For 7 crystals that contain sodium, the band gaps were calculated with PBE, using Quantum ESPRESSO. The table collects the results. The crystal structures had been relaxed with PBEsol before these calculations. Unlike the other columns, the mean atomic mass comes from the chemical formula, not from the calculations.

```
crystal,structure,band gap (eV),mean atomic mass (u)
NaVO2,R-3m,0.000,26
Na2GaBC2,P-6m2,0.000,25
NaSbTe2,P3m1,0.458,100
Na4I3BrO12,R3,3.901,37
NaSbTe2,P4/mmm,0.000,100
Na3PSe2S2,Fmm2,1.524,40
Na3LiO2,R-3m,1.075,18
```

Sorting by band gap leaves the mean atomic mass without a recognisable pattern.